Calculations with VASP 6.6.1 at the r2SCAN+D3(BJ) level supply the Poisson's ratio and Young's modulus of the 11 crystals that contain silicon assembled in the table.

\begin{tabular}{lrr}
\hline
crystal & Poisson's ratio & Young's modulus (GPa) \\
\hline
Ba2Si (antifluorite) & 0.280 & 31 \\
Si4TeS7 (P1) & 0.292 & 19 \\
Si2Te3S (P1) & 0.288 & 16 \\
Zr3SiS8 (P-3m1) & 0.240 & 61 \\
SiTeS (Ima2) & 0.280 & 16 \\
Si2GeC (I-42d) & 0.192 & 259 \\
Sr2Si (antifluorite) & 0.244 & 50 \\
Mg2Si (antifluorite) & 0.162 & 125 \\
Ca2Si (antifluorite) & 0.216 & 70 \\
Si4GeSnC2 (I-4) & 0.206 & 223 \\
SiS2 (Ibam) & 0.293 & 21 \\
\hline
\end{tabular}

Taken together, the entries show the Young's modulus falling as the Poisson's ratio grows in most cases, so that a higher Poisson's ratio mostly goes with a lower Young's modulus. One pair that goes against it is SiS2 and SiTeS. Although SiS2 has the higher Poisson's ratio, 0.293 compared with 0.280, its Young's modulus of 21 GPa is higher than the 16 GPa of SiTeS. Averaged over the 5 crystals that contain sulfur, the Poisson's ratio is 0.279, while the other crystals average 0.217.